Calculated values: electron affinity, band gap and ionisation energy of films that contain indium

We calculated the electron affinity, band gap and ionisation energy of 9 films that contain indium with HSE06 in VASP. The table collects the results. All crystal structures were relaxed beforehand with PBEsol.

| crystal | crystal structure | film | electron affinity (eV) | band gap (eV) | ionisation energy (eV) |
|---|---|---|---|---|---|
| GaIn2As3(100) | I-4m2 | 4.2 Å | 3.567 | 1.882 | 5.4 |
| AlIn2Sb2P(010) | Imm2 | 8.8 Å | 3.846 | 1.070 | 4.9 |
| ScAl2InO6(010) | P2_1/c | 7.7 Å | 3.400 | 4.010 | 7.4 |
| In5As2P3(100) | I-4m2 | 8.4 Å | 3.672 | 1.798 | 5.5 |
| InAs(110) | zinc blende | 6.5 Å | 4.295 | 0.972 | 5.3 |
| ScInN2(11-20) | P3m1 | 7.1 Å | 2.887 | 2.346 | 5.2 |
| InN(110) | zinc blende | 14.1 Å | 4.868 | 0.954 | 5.8 |
| InCuSe2(110) | I-42d | 6.1 Å | 4.330 | 1.453 | 5.8 |
| GaIn2As2P(11-20) | P3m1 | 8.3 Å | 3.617 | 1.821 | 5.4 |

In general, the band gap is smaller for crystals whose electron affinity is larger. Against this tendency, ScAl2InO6(010) has a larger electron affinity than ScInN2(11-20) (3.400 eV and 2.887 eV) and still a larger band gap (4.010 eV and 2.346 eV). The band gap ranges from 0.954 eV for InN(110) to 4.010 eV for ScAl2InO6(010).